This table lists the ionisation energy and minimum direct gap of 11 single layers. All values were calculated with PBEsol+D3 in GPAW. All crystal structures were first relaxed with r2SCAN+D3(BJ), and the calculations were then done on those structures.

| crystal | ionisation energy (eV) | minimum direct gap (eV) |
|---|---|---|
| AlHO2 | 5.5 | 4.978 |
| Cd3Br4Cl2 | 7.4 | 3.436 |
| PbI2 | 6.2 | 2.849 |
| SnO | 5.4 | 2.798 |
| ZnPS3 | 6.0 | 2.553 |
| Cd2I3Cl | 6.3 | 2.403 |
| InSe | 6.0 | 1.624 |
| GaTe | 5.0 | 1.487 |
| In2Te5 | 5.0 | 1.292 |
| Sb4Te5Se | 4.9 | 0.846 |
| As2Se3 | 5.1 | 0.835 |

Across the table, a higher ionisation energy tends to go with a larger minimum direct gap. Compare Cd2I3Cl with AlHO2. Although Cd2I3Cl has the higher ionisation energy (6.3 eV, against 5.5 eV), its minimum direct gap of 2.403 eV is smaller than the 4.978 eV of AlHO2. The highest ionisation energy here is that of Cd3Br4Cl2, 7.4 eV, and the lowest is that of Sb4Te5Se, 4.9 eV. The 3 crystals that contain tellurium have a mean ionisation energy of 5.0 eV. The others have a mean of 6.0 eV.